The following table contains calculated values of the net spin moment per atom and density of states near the Fermi level for 9 crystals that contain fluorine. The calculations were performed in Quantum ESPRESSO with PBE. The mean atomic mass is included for reference. It is determined by the formula, not by the calculations.

\begin{tabular}{lrrr}
\hline
crystal & mean atomic mass (u) & net moment per atom (μB) & DOS within 0.2 eV of the Fermi level (states/eV per atom) \\
\hline
VClF2 (P4/mmm) & 31.10 & 0.500 & 0.9 \\
K2FeCuF6 (P4/mmm) & 31.16 & 0.456 & 0.3 \\
CrCuF4 (Cmmm) & 31.92 & 0.500 & 0.4 \\
Mn2HF (P-4m2) & 32.47 & 1.883 & 0.3 \\
CrCoCl2F2 (Cmmm) & 36.64 & 0.167 & 0.7 \\
LiIrF6 (R-3) & 39.14 & 0.250 & 0.8 \\
MnWF6 (R-3) & 44.10 & 0.375 & 0.8 \\
VBiN2F2 (Cmmm) & 54.32 & 0.180 & 0.4 \\
Tl3RuF6 (Fm-3m) & 82.82 & 0.100 & 0.8 \\
\hline
\end{tabular}

At 1.883 μB, the net spin moment per atom of Mn2HF is the largest in this set. That of Tl3RuF6, at 0.100 μB, is the smallest. In general, crystals with a larger net spin moment per atom have a lower mean atomic mass, although the relation is not strict. One exception is Mn2HF, compared with K2FeCuF6. Although the net spin moment per atom of Mn2HF is larger (1.883 μB against 0.456 μB), its mean atomic mass (32.47 u) is higher than that of K2FeCuF6 (31.16 u). The results for MnWF6 and CrCoCl2F2 do not follow the tendency either. MnWF6 shows the larger net spin moment per atom of the two (0.375 μB compared with 0.167 μB), whereas its mean atomic mass, at 44.10 u, is higher than the value of 36.64 u obtained for CrCoCl2F2.